This table collects the calculated density and band gap of 9 crystals that contain sodium. SIESTA serves for all calculations, which use PBEsol+D3.

```
crystal        structure  density (g/cm³)  band gap (eV)
NaAgF2              R-3m              5.3          1.315
CsNaGeBr6          F-43m              3.8          0.000
Na2Ag2TeSe          P4mm              5.8          0.210
NaHS              P2_1/m              1.9          3.250
NaIO4             I4_1/a              4.3          1.328
Na3SI              Pm-3m              2.6          2.542
KNa3H4             Pm-3m              1.5          2.759
K3NaH4             Pm-3m              1.5          2.012
KNaSe       half-Heusler              2.5          2.181
```

Averaged over the 3 crystals that contain hydrogen, the density is 1.6 g/cm³. The other crystals give a mean of 4.0 g/cm³. The band gap and the density run in opposite directions: where the band gap is larger, the density is usually lower. One exception is NaAgF2: its band gap is larger than that of CsNaGeBr6 (1.315 eV against 0.000 eV), yet its density is higher (5.3 g/cm³ against 3.8 g/cm³).